Fermi velocity and density of states near the Fermi level of crystals that contain copper from calculation

We calculate the Fermi velocity and density of states near the Fermi level of 10 crystals that contain copper with PBE, using CP2K, and collect the results in the table below. A separate PBEsol relaxation fixed the crystal structures before this step. You do not need a calculation for the mean atomic mass, since the formula already gives it.

```
crystal,structure,mean atomic mass (u),mean Fermi velocity (×10⁵ m/s),DOS within 0.2 eV of the Fermi level (states/eV per atom)
ScZrCu2,P4/mmm,65.82,2.8,1.1
CuPt,Pmmn,129.31,3.7,0.8
Cu3Ru,P4/mmm,72.93,4.3,0.8
Cu3Ir,Cmmm,95.71,3.9,0.7
TiCu,P4/nmm,55.71,4.0,0.6
InNiCu,I4mm,79.02,6.9,0.5
NiCuAuSn,F-43m,109.48,7.1,0.5
AlCuIr,P3m1,94.25,5.5,0.4
CuRh2Sn,Heusler,97.02,5.0,0.4
Al3Cu,C2/m,36.12,11.1,0.3
```

As the density of states near the Fermi level rises, the Fermi velocity tends to fall. InNiCu and CuRh2Sn go against the tendency. The density of states near the Fermi level of InNiCu is higher (0.5 states/eV per atom, compared with 0.4 states/eV per atom), and still its Fermi velocity is higher: 6.9 ×10⁵ m/s compared with 5.0 ×10⁵ m/s. The density of states near the Fermi level is highest for ScZrCu2, at 1.1 states/eV per atom, and lowest for Al3Cu, at 0.3 states/eV per atom.